**Computed electron affinity and surface energy for films with (010) faces**

The table lists electron affinity and surface energy for 12 films with (010) faces. We compute all values with PBE in the unnamed code.

| crystal | crystal structure | film | electron affinity (eV) | surface energy (J/m²) |
|---|---|---|---|---|
| SiGeO4(010) | P2_1/c | 10.9 Å | 5.6 | 0.8 |
| CoP2(010) | P2_1/c | 11.1 Å | 5.0 | 1.6 |
| SiO2(010) | Pna2_1 | 14.2 Å | 4.3 | 1.9 |
| Ga3Sb2P(010) | Imm2 | 19.0 Å | 4.3 | 0.4 |
| LiInSe2(010) | Pna2_1 | 8.6 Å | 4.2 | 0.3 |
| AlGaInAs3(010) | Imm2 | 10.4 Å | 4.1 | 0.6 |
| Si2N2O(010) | Cmc2_1 | 5.5 Å | 3.7 | 2.0 |
| Bi2Sb2Te5Se(010) | Cm | 4.3 Å | 3.5 | 0.2 |
| MgWO4(010) | P2/c | 11.5 Å | 3.5 | 0.5 |
| Mg2ZnSi3N6(010) | Cm | 13.8 Å | 3.3 | 0.9 |
| AlBN2(010) | Pmc2_1 | 20.1 Å | 3.1 | 2.7 |
| Sc3Al2N5(010) | Immm | 8.9 Å | 3.0 | 1.0 |

AlBN2(010) has the highest surface energy in the table, at 2.7 J/m², and Bi2Sb2Te5Se(010) the lowest, at 0.2 J/m². We find no clear link between the electron affinity and the surface energy for these crystals. Mean surface energy: 1.7 J/m² for the 4 crystals that contain nitrogen, 0.8 J/m² for all others.